Below, the table shows the mean nearest-neighbour distance and maximum atomic spin moment of 9 crystals of space group P2/m, as we calculate them with PBE+D3(BJ) in VASP. Unlike the other columns, the mean atomic mass is not a calculated result but follows from the formula.

| crystal | mean nearest-neighbour distance (Å) | max. spin moment of an atom (μB) | mean atomic mass (u) |
|---|---|---|---|
| VPt3S8 | 2.38 | 1.247 | 74 |
| TiVSe2S2 | 2.41 | 0.515 | 53 |
| NbVSn2S8 | 2.49 | 1.419 | 53 |
| VSn3Se2S6 | 2.52 | 0.847 | 63 |
| VInSe4 | 2.53 | 0.585 | 80 |
| VSbSe4 | 2.54 | 0.786 | 81 |
| VBiTe2Se2 | 2.63 | 1.135 | 112 |
| NbVSn2Se8 | 2.63 | 1.519 | 84 |
| VPtTe4 | 2.69 | 1.608 | 126 |

As a rule, the table shows a higher mean atomic mass for crystals whose mean nearest-neighbour distance is larger. Compared with VPt3S8, NbVSn2S8 goes against the trend. It has a larger mean nearest-neighbour distance, 2.49 Å instead of 2.38 Å, and still its mean atomic mass of 53 u is lower than the 74 u of VPt3S8. VPtTe4 has the largest mean nearest-neighbour distance in the table (2.69 Å), and VPt3S8 has the smallest mean nearest-neighbour distance (2.38 Å).